### A table of density of states near the Fermi level, distance to the site's neighbours and change in volume per atom for point defects in crystals that contain titanium

Collected here are the density of states near the Fermi level, distance to the site's neighbours and change in volume per atom of 11 point defects in crystals that contain titanium, as obtained from PBE calculations in Quantum ESPRESSO.

```
crystal     crystal structure                      defect  DOS within 0.4 eV of the Fermi level (states/eV per atom)  mean distance to neighbours (Å)  change in volume (%)
TiNb2Mo2N5               P3m1                       25% V                                                        0.3                            2.121                 -1.40
Ti2C                    Fd-3m                     12.5% B                                                        0.6                            2.162                  1.01
Hf2TiC3                 P-3m1  Nb-doped, cell of 24 atoms                                                        0.2                            2.244                  0.62
Zr3Ti4N7                 Immm                      25% Sn                                                        0.4                            2.348                  6.78
Ti3CN2                  P-3m1   S-doped, cell of 24 atoms                                                        0.4                            2.348                  4.69
TiRu                CsCl type   W-doped, cell of 32 atoms                                                        0.4                            2.665                  0.12
ZrTiSi4                  F222                      25% Hf                                                        0.4                            2.762                 -0.38
Ba2TiNbO6              P4/mmm                      25% La                                                        0.3                            2.838                 -0.93
Ti4Si7Ge                   C2                    14.3% Al                                                        0.4                            2.878                  2.10
Ti                        hcp  Mo-doped, cell of 36 atoms                                                        1.3                            2.890                 -0.36
TiNbSi4                  F222                      25% Zr                                                        0.3                            2.906                  1.97
```

TiNbSi4 with 25% Zr has the largest distance to the site's neighbours in the table, 2.906 Å, and TiNb2Mo2N5 with 25% V the smallest distance to the site's neighbours, 2.121 Å. Within this set, the density of states near the Fermi level and the distance to the site's neighbours do not follow each other in any clear way. Taken on their own, the 3 crystals that contain carbon give a mean distance to the site's neighbours of 2.251 Å, against 2.676 Å for the rest.